This log entry collects the density and mean nearest-neighbour distance of 16 crystals of three elements, calculated at the PET-OMat-S+D3(BJ) level in UPET 0.3.1. Unlike the other columns, the mean atomic mass was not obtained from the calculations. It follows from the formula.

\begin{tabular}{lrrr}
\hline
crystal & density (g/cm³) & mean nearest-neighbour distance (Å) & mean atomic mass (u) \\
\hline
Cd4Te3Se (R3m) & 5.7 & 2.7574 & 113.93 \\
GaIn2As3 (P3m1) & 5.4 & 2.5532 & 87.35 \\
MoTeS (Cm) & 6.7 & 2.5006 & 85.20 \\
GaTlS2 (P-6m2) & 5.7 & 2.4851 & 84.56 \\
Zn3CdSe4 (P-4m2) & 5.4 & 2.4805 & 78.05 \\
La2SeO2 (P-3m1) & 6.3 & 2.5487 & 77.76 \\
HfSnO4 (P2\_1/m) & 8.5 & 2.0470 & 60.20 \\
LuHO2 (Pa-3) & 8.7 & 1.4729 & 51.99 \\
MgSn2O3 (C2/m) & 5.0 & 2.0667 & 51.62 \\
SrSnO3 (Pnma) & 6.3 & 2.1650 & 50.87 \\
ScNbSi2 (Pmn2\_1) & 5.0 & 2.5205 & 48.51 \\
Sc2Zn2S5 (P-3m1) & 3.8 & 2.4969 & 42.33 \\
CaCu2O2 (I4\_1/amd) & 5.2 & 1.9331 & 39.83 \\
SiGe3O8 (Immm) & 5.7 & 1.8378 & 31.16 \\
ScAlN2 (R3m) & 3.4 & 1.9464 & 24.99 \\
VPO5 (P4/n) & 3.4 & 1.5600 & 23.13 \\
\hline
\end{tabular}

At the top of the range sits Cd4Te3Se, with a mean nearest-neighbour distance of 2.7574 Å. LuHO2 is at the bottom with 1.4729 Å. Crystals with a higher mean atomic mass tend to have a larger mean nearest-neighbour distance as well, though not in every case.

An exception is HfSnO4 against Sc2Zn2S5. Its mean atomic mass is higher (60.20 u against 42.33 u), yet its mean nearest-neighbour distance is smaller (2.0470 Å against 2.4969 Å). Also off the trend are Zn3CdSe4 and ScNbSi2. The mean atomic mass of Zn3CdSe4 is higher (78.05 u against 48.51 u), while its mean nearest-neighbour distance is smaller than that of ScNbSi2 (2.4805 Å against 2.5205 Å). Similar mean atomic mass does not mean similar mean nearest-neighbour distance here. LuHO2 (51.99 u) and MgSn2O3 (51.62 u) reach 1.4729 Å and 2.0667 Å respectively.